# Table of mean nearest-neighbour distance and formation energy for crystals of space group P6/mmm that contain nickel

The table below lists the mean nearest-neighbour distance and formation energy of 13 crystals of space group P6/mmm that contain nickel, as I calculated them with PBEsol in VASP 6.6.1. No calculation was needed for the mean atomic mass, since the formula fixes it.

\begin{tabular}{lrrr}
\hline
crystal & mean atomic mass (u) & mean nearest-neighbour distance (Å) & formation energy (eV/atom) \\
\hline
SrNi2Ag3 & 88 & 2.705 & 0.011 \\
Ni3Sn2Sb & 89 & 2.608 & -0.240 \\
InNi3Sn2 & 88 & 2.602 & -0.306 \\
Ni3AuSn2 & 102 & 2.582 & -0.147 \\
BaHfAl6Ni4 & 59 & 2.565 & -0.361 \\
YAl3Ni2 & 48 & 2.557 & -0.672 \\
LaNi2Si3 & 57 & 2.518 & -0.692 \\
LaNi3Cu2 & 74 & 2.509 & -0.249 \\
LaNi5 & 72 & 2.490 & -0.271 \\
YNi5 & 64 & 2.458 & -0.325 \\
FeNiGe2 & 65 & 2.433 & -0.242 \\
ScNi5 & 56 & 2.410 & -0.286 \\
YNi4B & 56 & 2.228 & -0.513 \\
\hline
\end{tabular}

Of the crystals listed, SrNi2Ag3 has the highest formation energy (0.011 eV/atom) and LaNi2Si3 the lowest formation energy (-0.692 eV/atom). The formation energy tends to grow with the mean atomic mass, with some exceptions. The tendency does not hold for InNi3Sn2 and FeNiGe2. The mean atomic mass of InNi3Sn2 is higher (88 u against 65 u), but its formation energy (-0.306 eV/atom) is lower than that of FeNiGe2 (-0.242 eV/atom).